Change in volume per atom and distance to the site's neighbours in a set of point defects in crystals that contain phosphorus

The following table gives calculated values for the change in volume per atom and distance to the site's neighbours of 7 point defects in crystals that contain phosphorus. All values come from rVV10 calculations performed in the unnamed code.

| crystal | crystal structure | defect | change in volume (%) | mean distance to neighbours (Å) |
|---|---|---|---|---|
| TiPBr | P3m1 | C-doped, cell of 27 atoms | −2.105 | 1.97 |
| BP | R3m | C-doped, cell of 50 atoms | −2.017 | 1.56 |
| Al2SbP | P-4m2 | Ge-doped, cell of 32 atoms | −1.355 | 2.47 |
| Sn2AsPCl2 | Pm | 12.5% S | 0.257 | 2.59 |
| AlBP2 | C2/m | Ge-doped, cell of 48 atoms | 0.451 | 2.28 |
| TiVP2Te6 | C2 | 25% Se | 1.357 | 2.38 |
| SnPS3 | Pc | 25% Al | 2.617 | 2.99 |

The distance to the site's neighbours ranges from 1.56 Å for C-doped BP to 2.99 Å for SnPS3 with 25% Al. As a rule, those crystals whose change in volume per atom is larger also have a distance to the site's neighbours that is larger. An exception is Ge-doped AlBP2 compared with Ge-doped Al2SbP. Its change in volume per atom is larger: 0.451 % versus −1.355 %. Its distance to the site's neighbours is smaller: 2.28 Å versus 2.47 Å. A further counterexample is provided by TiVP2Te6 with 25% Se and Sn2AsPCl2 with 12.5% S. Although the change in volume per atom of TiVP2Te6 with 25% Se is larger (1.357 % against 0.257 %), its distance to the site's neighbours is smaller, at 2.38 Å as opposed to 2.59 Å for Sn2AsPCl2 with 12.5% S.